For each of 12 films with (11-20) faces, the table gives surface energy and band gap. Values are results of r2SCAN+D3(BJ)-ATM calculations carried out with the unnamed plane-wave code.

<table>
<tr><th>crystal</th><th>crystal structure</th><th>film</th><th>surface energy (J/m²)</th><th>band gap (eV)</th></tr>
<tr><td>Sc3AlN4(11-20)</td><td>R-3m</td><td>4.6 Å</td><td>3.4</td><td>0.2</td></tr>
<tr><td>Ti2CN(11-20)</td><td>R-3m</td><td>7.5 Å</td><td>3.7</td><td>0.0</td></tr>
<tr><td>Ga2BSbAs2(11-20)</td><td>P3m1</td><td>7.8 Å</td><td>0.9</td><td>0.9</td></tr>
<tr><td>RbSbF6(11-20)</td><td>R-3</td><td>15.5 Å</td><td>0.2</td><td>6.2</td></tr>
<tr><td>BP(11-20)</td><td>R-3m</td><td>8.1 Å</td><td>2.3</td><td>0.5</td></tr>
<tr><td>MgSnO3(11-20)</td><td>R-3</td><td>5.3 Å</td><td>1.7</td><td>2.6</td></tr>
<tr><td>Ga2SbAs(11-20)</td><td>P3m1</td><td>8.4 Å</td><td>0.6</td><td>1.3</td></tr>
<tr><td>ThLuAl6(11-20)</td><td>P-6m2</td><td>15.7 Å</td><td>1.6</td><td>0.0</td></tr>
<tr><td>GaIn4P5(11-20)</td><td>R3m</td><td>8.2 Å</td><td>0.8</td><td>1.6</td></tr>
<tr><td>VGe2(11-20)</td><td>P6_222</td><td>6.3 Å</td><td>1.6</td><td>0.0</td></tr>
<tr><td>Si2GeSnC2(11-20)</td><td>P3m1</td><td>3.5 Å</td><td>0.9</td><td>0.8</td></tr>
<tr><td>Zr2AuIrSn2(11-20)</td><td>R3m</td><td>11.3 Å</td><td>2.0</td><td>0.0</td></tr>
</table>

Ti2CN(11-20) has the highest surface energy in this set (3.7 J/m²). The lowest value is that of RbSbF6(11-20) (0.2 J/m²). A higher surface energy mostly goes with a smaller band gap in this set.

BP(11-20) and ThLuAl6(11-20) do not follow this tendency. BP(11-20) has the higher surface energy (2.3 J/m² against 1.6 J/m²), but its band gap (0.5 eV) is larger than that of ThLuAl6(11-20) (0.0 eV). Averaged over the 3 crystals that contain antimony, the surface energy is 0.6 J/m², against 2.0 J/m² for the remaining crystals.